### Table of gap between filled and empty levels and defect formation energy for point defects in crystals that contain hafnium

This memo reports gap between filled and empty levels and defect formation energy for 10 point defects in crystals that contain hafnium. All values come from PBE calculations in GPAW 26.7.0.

```
crystal    crystal structure                                             defect  gap between filled and empty levels (eV)  defect formation energy (eV)
ZrHfTi2O8                I-4  Zr-on-Ti antisite (site 2 of 2), cell of 24 atoms                                       3.2                          -0.9
HfSn3O8                 P2/m          O vacancy (site 4 of 4), cell of 23 atoms                                       0.9                           4.2
ZrHf2TiO8                 Pm                  Hf interstitial, cell of 25 atoms                                       0.0                           2.7
HfSiSe                P4/nmm                   H interstitial, cell of 25 atoms                                       0.0                           0.9
ZrHfGe2O8                I-4          O vacancy (site 1 of 2), cell of 23 atoms                                       2.6                           3.7
Ca2ZrHfS6                 R3                  Ca interstitial, cell of 31 atoms                                       0.1                          -1.7
Hf3TiO8                I-42m                  Ti interstitial, cell of 25 atoms                                       0.2                           2.0
HfGe2SnO8                I-4  Sn-on-Ge antisite (site 1 of 2), cell of 24 atoms                                       2.3                           0.5
Hf2TiSiO8               Cmm2          O vacancy (site 3 of 4), cell of 23 atoms                                       0.1                           5.7
Hf3Si3N8                  R3         N vacancy (next to 2 Si), cell of 27 atoms                                       0.3                           3.4
```

The 7 crystals that contain oxygen have a mean gap between filled and empty levels of 1.3 eV, the others 0.1 eV. These results do not tie the gap between filled and empty levels to the defect formation energy in any consistent way.

The defects carry no charge. Their energies assume that atoms are exchanged with the pure elements.